## Crystals that contain manganese: volume per atom and maximum atomic spin moment

This table holds calculated volume per atom and maximum atomic spin moment for 8 crystals that contain manganese. The method was PBE, and the program VASP.

| crystal | structure | volume per atom (Å³) | max. spin moment of an atom (μB) |
|---|---|---|---|
| Mn4H5 | P-42m | 7.56 | 2.99 |
| Mn6Cu2CO | P4/mmm | 12.06 | 3.24 |
| CaMnO2 | R-3m | 12.54 | 4.45 |
| Mn2Al6Mo3 | P-1 | 14.87 | 3.00 |
| MnCuSb | I-4m2 | 18.84 | 3.94 |
| Mn8Fe5Ni3 | P4/mmm | 11.65 | 2.77 |
| MnCd2Ge | P-42m | 19.30 | 3.81 |
| Mn2GaAu | P4/mmm | 15.35 | 3.51 |

In general, the maximum atomic spin moment is larger where the volume per atom is larger. One departure from this concerns MnCd2Ge and CaMnO2. Although the volume per atom of MnCd2Ge is larger, at 19.30 Å³ against 12.54 Å³, its maximum atomic spin moment is smaller, at 3.81 μB against 4.45 μB.